### Calculated maximum atomic spin moment, density of states near the Fermi level, change in volume per atom and distance to the site's neighbours for point defects in crystals that contain iron

This table lists the maximum atomic spin moment, density of states near the Fermi level, change in volume per atom and distance to the site's neighbours of 7 point defects in crystals that contain iron. All values were calculated with PBE in the unnamed plane-wave code.

\begin{tabular}{lrrrrrr}
\hline
crystal & crystal structure & defect & max. spin moment of an atom (μB) & DOS within 0.4 eV of the Fermi level (states/eV per atom) & change in volume (\%) & mean distance to neighbours (Å) \\
\hline
Fe5Co2 & Fmmm & 25\% Zn & 2.6 & 0.90 & 1.030 & 2.5044 \\
Fe3Co5Pt2 & P4/mmm & 8.33\% Ga & 2.8 & 0.85 & 0.098 & 2.4729 \\
FeNi4 & I4/m & Ag-doped, cell of 30 atoms & 2.8 & 1.14 & 2.106 & 2.5923 \\
HfFe2 & cubic Laves & Pt-doped, cell of 24 atoms & 2.0 & 0.84 & 1.674 & 2.5660 \\
FePd & R-3m & 25\% Ag & 2.9 & 0.93 & 1.802 & 2.7165 \\
Fe & I4/mmm & Pt-doped, cell of 32 atoms & 1.8 & 1.28 & 1.734 & 2.5566 \\
FeCo & C2/m & 8.33\% Ni & 2.7 & 0.83 & 0.047 & 2.4763 \\
\hline
\end{tabular}

The largest distance to the site's neighbours belongs to FePd with 25% Ag (2.7165 Å). The smallest distance to the site's neighbours belongs to Fe3Co5Pt2 with 8.33% Ga (2.4729 Å). Compare the distance to the site's neighbours with the change in volume per atom. On the whole, a larger distance to the site's neighbours comes with a larger change in volume per atom. Pt-doped HfFe2 and Pt-doped Fe break the pattern. Pt-doped HfFe2 has the larger distance to the site's neighbours, at 2.5660 Å against 2.5566 Å. Its change in volume per atom, 1.674 %, is smaller than the 1.734 % of Pt-doped Fe.